### Calculated longitudinal speed of sound, Poisson's ratio, elastic constant C44 and elastic constant C13 of crystals that contain titanium

Calculations with PET-OMat-S in UPET 0.3.1 gave the longitudinal speed of sound, Poisson's ratio, elastic constant C44 and elastic constant C13 shown here. The table contains 8 crystals that contain titanium. These calculations do not tell whether each crystal can be made. A few of them have only been described on paper.

\begin{tabular}{lrrrrr}
\hline
crystal & structure & longitudinal speed of sound (km/s) & Poisson's ratio & C44 (GPa) & C13 (GPa) \\
\hline
TiSn3S8 & R-3m & 4.3 & 0.224 & 24.3 & 16.5 \\
Ba2TiSnO6 & P4mm & 6.1 & 0.230 & 91.3 & 75.8 \\
Hf2TiVN4 & I4/mmm & 6.5 & 0.271 & 95.8 & 106.8 \\
TiCo6W & P-6m2 & 5.9 & 0.277 & 99.2 & 120.3 \\
Ti3Pt3Si2Ge & P-62m & 5.0 & 0.338 & 82.4 & 140.6 \\
TiCo6W & P4/mmm & 6.0 & 0.254 & 173.0 & 158.9 \\
TiNiRuW & P4mm & 5.2 & 0.336 & 87.2 & 166.6 \\
TiFe2Mo & P4/mmm & 6.2 & 0.307 & 105.0 & 166.8 \\
\hline
\end{tabular}

Crystals with a higher elastic constant C44 mostly have a higher longitudinal speed of sound as well. This is a tendency, and exceptions occur. Against the trend, the longitudinal speed of sound of TiCo6W (P4/mmm) is lower than that of Hf2TiVN4, at 6.0 km/s against 6.5 km/s. This holds although the elastic constant C44 of TiCo6W (P4/mmm) is higher, at 173.0 GPa against 95.8 GPa.

TiCo6W (P-6m2) is a further exception. Its elastic constant C44 is higher than that of Ba2TiSnO6, at 99.2 GPa against 91.3 GPa. Its longitudinal speed of sound is nevertheless lower, at 5.9 km/s against 6.1 km/s. The highest longitudinal speed of sound in the table belongs to Hf2TiVN4, at 6.5 km/s. The lowest belongs to TiSn3S8, at 4.3 km/s.